Calculated band gap, mean nearest-neighbour distance and formation energy of crystals of space group C2/m that contain oxygen

For 9 crystals of space group C2/m that contain oxygen, I ran LDA calculations in VASP and collected the band gap, mean nearest-neighbour distance and formation energy in the table below.

```json
[
  {"crystal": "MgHgPd2O4", "band gap (eV)": 0.0, "mean nearest-neighbour distance (Å)": 1.9412, "formation energy (eV/atom)": -1.002},
  {"crystal": "Sc2O3", "band gap (eV)": 3.7, "mean nearest-neighbour distance (Å)": 2.0124, "formation energy (eV/atom)": -3.889},
  {"crystal": "VIr3O8", "band gap (eV)": 0.0, "mean nearest-neighbour distance (Å)": 1.9171, "formation energy (eV/atom)": -1.578},
  {"crystal": "Si3SnO8", "band gap (eV)": 3.6, "mean nearest-neighbour distance (Å)": 1.7984, "formation energy (eV/atom)": -2.795},
  {"crystal": "Al3InO6", "band gap (eV)": 3.4, "mean nearest-neighbour distance (Å)": 1.8238, "formation energy (eV/atom)": -2.960},
  {"crystal": "TiIr3O8", "band gap (eV)": 0.0, "mean nearest-neighbour distance (Å)": 1.9475, "formation energy (eV/atom)": -1.723},
  {"crystal": "MgP2O6", "band gap (eV)": 5.1, "mean nearest-neighbour distance (Å)": 1.5808, "formation energy (eV/atom)": -2.562},
  {"crystal": "Ir3RuO8", "band gap (eV)": 0.0, "mean nearest-neighbour distance (Å)": 1.9406, "formation energy (eV/atom)": -1.271},
  {"crystal": "Ba2TaBiO6", "band gap (eV)": 2.2, "mean nearest-neighbour distance (Å)": 2.1460, "formation energy (eV/atom)": -2.939}
]
```

Averaged over the 3 entries that contain iridium, the band gap is 0.0 eV. The remaining crystals average 3.0 eV. The band gap and the formation energy tend to move in opposite directions in this table. Compare MgP2O6 with Al3InO6: at 5.1 eV against 3.4 eV, the band gap of MgP2O6 is larger, while its formation energy of -2.562 eV/atom is higher than the -2.960 eV/atom of Al3InO6.

Band gaps from LDA usually fall short of the measured ones.